**Calculated band gap and electron affinity for films with (110) faces**

We ran TPSS calculations in VASP on 10 films with (110) faces, and the table shows the resulting band gap and electron affinity. These calculations start from structures that had already been relaxed with PBEsol.

| crystal | crystal structure | film | band gap (eV) | electron affinity (eV) |
|---|---|---|---|---|
| K2HgO2(110) | I4/mmm | 8.3 Å | 2.483 | 1.63 |
| In2Se3(110) | Imm2 | 11.6 Å | 1.371 | 4.56 |
| LiCl(110) | rock salt | 14.3 Å | 5.485 | 1.28 |
| In3As2P(110) | C222_1 | 11.4 Å | 1.079 | 3.84 |
| AlSb(110) | zinc blende | 8.7 Å | 0.739 | 4.17 |
| CsCl(110) | CsCl type | 11.5 Å | 4.702 | 0.77 |
| ZrHfO4(110) | I4_1/a | 5.4 Å | 3.012 | 2.21 |
| GeSnTeSe(110) | P4mm | 11.8 Å | 0.647 | 3.65 |
| MgO(110) | – | 7 Å, Mg at the surface | 2.116 | 2.43 |
| Pb2SeS(110) | P4/mmm | 12.0 Å | 1.044 | 3.30 |

Looking at the band gap, the values span from 0.647 eV for GeSnTeSe(110) to 5.485 eV for LiCl(110). Sorting the table by electron affinity shows the band gap mostly falling, so crystals with a larger electron affinity usually have a smaller band gap. The tendency does not hold for In2Se3(110) and GeSnTeSe(110). Although the electron affinity of In2Se3(110) is larger (4.56 eV against 3.65 eV), its band gap is larger than that of GeSnTeSe(110) (1.371 eV against 0.647 eV).